### Point defects in crystals that contain aluminium: maximum gap near the Fermi level and maximum atomic spin moment

We have now calculated the maximum gap near the Fermi level and maximum atomic spin moment for 6 point defects in crystals that contain aluminium, using PBE in SIESTA 5.4.2, and the results are collected in the table. All geometries come from an earlier relaxation with PBEsol.

```
crystal,crystal structure,defect,max. gap near the Fermi level (eV),max. spin moment of an atom (μB)
AlGa2In2P5,R3m,"Ti-doped, cell of 30 atoms",0.48,0.73
Al2AsP,R3m,"As vacancy, +1.2% biaxial strain in the (0001) plane, cell of 51 atoms",1.10,0.33
ScAl5N6,Cm,"N vacancy (site 2 of 6), cell of 35 atoms",1.11,0.24
MnAlInO4,Imma,"O vacancy (next to 2 Al, 1 In and 1 Mn), cell of 27 atoms",1.20,4.58
ScAl2InO6,R3,"Ti-doped, cell of 40 atoms",3.49,0.68
AlGaO3,R-3,"Al vacancy, cell of 39 atoms",3.67,0.39
```

As far as this table goes, the maximum gap near the Fermi level and the maximum atomic spin moment look unrelated. None of the other crystals reaches the maximum gap near the Fermi level of the Al vacancy in AlGaO3, which is 3.67 eV, and none goes below that of Ti-doped AlGa2In2P5, which is 0.48 eV.